Formation energy, minimum direct gap and volume per atom for a set of crystals of space group R3m that contain sulfur

In this exercise we work with 8 crystals of space group R3m that contain sulfur, whose formation energy, minimum direct gap and volume per atom were computed at the r2SCAN+D4 level in the unnamed code. Mean atomic masses need no calculation of this kind, since they follow from the formula.

```
crystal     formation energy (eV/atom)  minimum direct gap (eV)  volume per atom (Å³)  mean atomic mass (u)
ZnS                              -1.04                    2.784                 19.36                  48.7
Zn5SeS4                          -0.99                    2.195                 19.95                  53.4
AgSbSeS                          -0.24                    0.973                 22.18                  85.2
Zn2Cd2SeS3                       -0.88                    1.650                 22.95                  66.3
Cd5SeS4                          -0.83                    1.206                 25.75                  76.9
Sb2TeSeS                         -0.19                    0.854                 28.07                  96.4
In2SeS                           -0.71                    1.028                 28.21                  85.2
Bi2TeSeS                         -0.35                    1.322                 30.14                 131.3
```

As a rule, though not without exceptions, a larger minimum direct gap goes with a lower formation energy in this table. Against the tendency, Bi2TeSeS combines a larger minimum direct gap than Cd5SeS4 (1.322 eV against 1.206 eV) with a formation energy that is higher (-0.35 eV/atom against -0.83 eV/atom). Among the crystals, 3 contain zinc. Their mean formation energy is -0.97 eV/atom, while that of the others is -0.46 eV/atom. Reading down the column, Sb2TeSeS has the highest formation energy, -0.19 eV/atom, and ZnS the lowest, -1.04 eV/atom.